Calculations with PBEsol in PySCF gave the density of states near the Fermi level and surface energy of 8 films with (110) faces, which are listed in the table.

```
crystal        crystal structure    film  DOS within 0.2 eV of the Fermi level (states/eV per atom)  surface energy (J/m²)
W(110)                       bcc  11.2 Å                                                        0.7                  3.700
HfOs(110)              CsCl type  11.4 Å                                                        0.6                  2.986
Si(110)                 I4_1/amd  21.9 Å                                                        0.4                  1.354
InAgAu(110)         half-Heusler   4.5 Å                                                        0.4                  0.775
WMo(110)               CsCl type  13.3 Å                                                        0.7                  3.454
LiPb(110)              CsCl type   9.9 Å                                                        0.5                  0.535
WSiGe(110)                  I4mm   6.9 Å                                                        0.6                  2.160
IrRuSiGe(110)               P4mm   8.2 Å                                                        0.6                  1.450
```

- The highest surface energy in the table belonged to W(110) (3.700 J/m²), the lowest to LiPb(110) (0.535 J/m²).
- Crystals with a higher density of states near the Fermi level mostly had a higher surface energy as well.
- Against this, LiPb(110) had a higher density of states near the Fermi level than Si(110) (0.5 states/eV per atom and 0.4 states/eV per atom), while its surface energy was lower (0.535 J/m² and 1.354 J/m²).
- Averaged over the 3 crystals that contain tungsten, the surface energy was 3.105 J/m², against 1.420 J/m² for the rest.